## Volume per atom and refractive index of crystals that contain potassium: calculated values

For 13 crystals that contain potassium, I calculated the volume per atom and refractive index with r2SCAN+D3(BJ)-ATM in the unnamed plane-wave code. The results are in the table below. The mean atomic mass follows from the formula alone and was not calculated.

```
crystal            structure  volume per atom (Å³)  long-wavelength refractive index  mean atomic mass (u)
K2Al2Sb2O7             P-3m1                 16.89                              1.74                    38
K2S3                  Cmc2_1                 26.47                              1.96                    35
KTaO3       cubic perovskite                 12.64                              2.21                    54
K2TaNbO6               Fm-3m                 12.67                              2.30                    45
KMgF3       cubic perovskite                 12.50                              1.42                    24
KNbO3                    R3m                 12.91                              2.22                    36
KF                 rock salt                 18.53                              1.39                    29
KBrO3                    R3m                 16.53                              1.68                    33
KNbO3                   P4mm                 12.87                              2.26                    36
K2BrClO6                 R3m                 16.23                              1.61                    29
K5CuSb2                 R-3m                 34.83                              2.39                    63
KNaNb2O6                 R3m                 12.64                              2.21                    34
KClO3                    R3m                 15.76                              1.55                    25
```

Of the crystals in the table, K5CuSb2 has the highest refractive index, at 2.39, and KF has the lowest refractive index, at 1.39. There is a general tendency for the mean atomic mass to be higher where the refractive index is higher. For KNbO3 (P4mm) and KTaO3 the tendency is reversed. The refractive index is 2.26 for KNbO3 (P4mm) and 2.21 for KTaO3, while the mean atomic mass is 36 u and 54 u, so that the mean atomic mass of KNbO3 (P4mm) is lower despite its higher refractive index. The mean refractive index is 2.25 for the 4 crystals that contain niobium, against 1.77 for the rest. Calculations of this kind do not show whether all of these crystals can actually be made, and some of them exist only on paper.